Calculated maximum zone-centre phonon frequency without LO shift, elastic constant C33 and transverse speed of sound of crystals of three elements

Using UPET 0.3.1 with PET-MAD-S 1.6, we calculated the maximum zone-centre phonon frequency without LO shift, elastic constant C33 and transverse speed of sound of 10 crystals of three elements. The results are tabulated here.

| crystal | structure | max. phonon at Γ, no LO shift (cm⁻¹) | C33 (GPa) | transverse speed of sound (km/s) |
|---|---|---|---|---|
| VWC | I-4m2 | 798.8 | 351.7 | 3.0 |
| Cu2PtO4 | I4_1/a | 646.9 | 217.7 | 2.3 |
| ScInN2 | P4/nmm | 594.4 | 308.8 | 4.3 |
| Mo2SbP | P-6m2 | 381.3 | 381.6 | 3.5 |
| Ga5As4P | R3m | 355.9 | 137.9 | 2.9 |
| MgHgS2 | P3m1 | 327.2 | 91.4 | 1.8 |
| SrAl2Ga2 | P-3m1 | 263.1 | 47.4 | 2.2 |
| InAuPd2 | P-3m1 | 211.4 | 237.0 | 1.6 |
| HgGeTe2 | R-3m | 149.3 | 75.8 | 1.4 |
| K4PdPt | R-3m | 122.8 | 24.3 | 1.5 |

Among all entries, ScInN2 has the highest transverse speed of sound at 4.3 km/s, while HgGeTe2 has the lowest at 1.4 km/s. Where the transverse speed of sound is higher, the maximum zone-centre phonon frequency without LO shift is usually higher too. Compared with VWC, ScInN2 has a higher transverse speed of sound (4.3 km/s versus 3.0 km/s) and yet a lower maximum zone-centre phonon frequency without LO shift (594.4 cm⁻¹ versus 798.8 cm⁻¹).